**Crystals of space group P2_1/m that contain sulfur: mean nearest-neighbour distance and density**

We calculated the mean nearest-neighbour distance and density of 9 crystals of space group P2_1/m that contain sulfur. The method was MACE-MPA-0, and the program was MACE. The mean atomic mass is not a calculated result. It follows directly from the chemical formula.

\begin{tabular}{lrrr}
\hline
crystal & mean nearest-neighbour distance (Å) & density (g/cm³) & mean atomic mass (u) \\
\hline
Pb2SeS & 3.03 & 7.59 & 131.36 \\
ZrHfS4 & 2.58 & 5.35 & 66.33 \\
Ba2GeSe2S2 & 2.55 & 4.41 & 81.34 \\
HfTiS4 & 2.50 & 5.13 & 59.10 \\
Mo2SbS2 & 2.47 & 6.52 & 75.56 \\
HfMoS3 & 2.47 & 6.79 & 74.12 \\
KLaSiS4 & 2.41 & 2.96 & 47.76 \\
Al6S7 & 2.40 & 2.66 & 29.72 \\
MnMoS3 & 2.34 & 4.66 & 49.41 \\
\hline
\end{tabular}

Of all crystals listed, Pb2SeS has the highest density (7.59 g/cm³). Al6S7 has the lowest density (2.66 g/cm³). There is a tendency for density and mean atomic mass to move in the same direction. Crystals with a higher density mostly show a higher mean atomic mass.

Compare ZrHfS4 with Ba2GeSe2S2. The density is 5.35 g/cm³ for ZrHfS4 and 4.41 g/cm³ for Ba2GeSe2S2. The mean atomic mass, however, is 66.33 u for ZrHfS4 and 81.34 u for Ba2GeSe2S2, so that of ZrHfS4 is lower. Ba2GeSe2S2 is less dense than ZrHfS4, although its atoms are heavier. The reason is the space each atom occupies. The volume per atom is 30.6 Å³ for Ba2GeSe2S2 and 20.6 Å³ for ZrHfS4. Since density is mean atomic mass over volume per atom, the larger volume of Ba2GeSe2S2 outweighs its heavier atoms.